Below are formation energy and Young's modulus for 16 crystals that contain silicon. All numbers come from MACE-MPA-0 calculations run in MACE 0.3.16.

\begin{tabular}{lrrr}
\hline
crystal & structure & formation energy (eV/atom) & Young's modulus (GPa) \\
\hline
HfSiO4 & I4\_1/amd & -3.371 & 272 \\
Cs4Na3LiSi2O8 & P1 & -2.150 & 28 \\
Mg2SiGeN4 & P2\_1 & -0.940 & 229 \\
GdRu3Si2 & P6/mmm & -0.676 & 165 \\
NiPdIr2Si3Ge & Pm & -0.521 & 191 \\
CoIrSi4 & P4/mmm & -0.485 & 104 \\
Co6NiRuSi16 & Fm-3m & -0.445 & 145 \\
CoPdPt2Si8 & R-3m & -0.361 & 64 \\
NbW2Si5Ge & Cm & -0.330 & 387 \\
CrMo5Si2 & P-4m2 & -0.291 & 302 \\
Ni5Ru2Si2Ge2 & P3m1 & -0.275 & 109 \\
FeSiGe & Fmmm & -0.109 & 138 \\
ZnSiSbAs & I2\_12\_12\_1 & -0.058 & 64 \\
Si5Ge & C2/m & 0.005 & 119 \\
NbCrSiC & P4/mmm & 0.148 & 142 \\
SiGe4C5 & Cm & 0.520 & 223 \\
\hline
\end{tabular}

At 0.520 eV/atom, the formation energy of SiGe4C5 is the highest in the set, while HfSiO4 sits at the bottom with -3.371 eV/atom. Within this set, the formation energy cannot be read off from the Young's modulus.